### Calculated density, volume per atom and formation energy of crystals of three elements

Calculations with PBEsol in the unnamed code give the density, volume per atom and formation energy of the 20 crystals of three elements listed below. No calculation enters the mean atomic mass, which is fixed by the formula of each crystal.

```
crystal           density (g/cm³)  volume per atom (Å³)  mean atomic mass (u)  formation energy (eV/atom)
RbKBa6 (P-6m2)              3.129                62.931                   119                       0.123
NaNbO3 (C2/c)               3.939                13.819                    33                      −2.506
Ge5SnS6 (Pm)                4.600                20.283                    56                      −0.309
Cr5P4I4 (P3m1)              5.494                20.727                    69                      −0.136
BaSr2O3 (Cmcm)              5.661                17.628                    60                      −2.669
NaSbTe2 (P4/mmm)            5.669                29.288                   100                      −0.339
SiGe3O8 (C2/m)              5.743                 9.011                    31                      −1.992
CdSiO3 (Imm2)               6.414                 9.760                    38                      −1.996
GeSnTe2 (R-3m)              6.542                28.337                   112                      −0.186
GeSn3O8 (P2/m)              6.714                11.474                    46                      −1.709
TiInN2 (P4/nmm)             7.164                11.050                    48                      −0.707
Cd4SO3 (Pm-3m)              7.511                14.639                    66                      −0.799
V6SnSb (Pm-3)               7.776                14.578                    68                      −0.195
AlCuAg (Imm2)               7.777                14.121                    66                      −0.129
TiTaC2 (P-4m2)              7.886                13.309                    63                      −0.154
Ru4Si3C (R3)                8.416                12.345                    63                      −0.266
Cu3AuSn4 (P-3m1)            9.281                19.288                   108                      −0.110
GaPd2Sb (Pmn2_1)            9.622                17.444                   101                      −0.537
CdAuSb (P4/nmm)             9.698                24.608                   144                       0.046
RhIrMo6 (P-4m2)            12.039                15.014                   109                      −0.059
```

In general, the volume per atom is larger where the mean atomic mass is higher, though not in every case. Compare V6SnSb with Ge5SnS6: a higher mean atomic mass for V6SnSb (68 u against 56 u) comes with a smaller volume per atom (14.578 Å³ against 20.283 Å³). The volume per atom ranges from 9.011 Å³ for SiGe3O8 to 62.931 Å³ for RbKBa6.